**Computed surface energy and maximum atomic spin moment for films that contain cobalt**

Calculated values of surface energy and maximum atomic spin moment for 9 films that contain cobalt are collected in the table. The calculations used PBEsol in VASP 6.6.1.

```
crystal         crystal structure    film  surface energy (J/m²)  max. spin moment of an atom (μB)
MnCoNiPd(110)                Pmm2   6.3 Å                   1.95                             3.731
Mn2CoNiP2(100)             Pmn2_1   3.4 Å                   2.24                             3.096
CoF2(100)                  rutile   9.2 Å                   0.65                             2.684
CoNiPd2(110)                 Pmm2   6.4 Å                   1.85                             2.011
Co6Ir(10-11)                  R-3  12.5 Å                   2.90                             1.951
Co2CuAg(010)                   Cm   7.7 Å                   1.84                             1.793
Co3Ni2Ru(110)                Pmmm   4.1 Å                   2.38                             1.731
GaCo3(0001)              P6_3/mmc   8.1 Å                   1.93                             1.545
CoPdGe(100)                P4/nmm   7.1 Å                   1.84                             1.026
```

With 2.90 J/m², Co6Ir(10-11) has the highest surface energy in the table, while CoF2(100) has the lowest, 0.65 J/m². The maximum atomic spin moment does not follow the surface energy in any clear way across these crystals.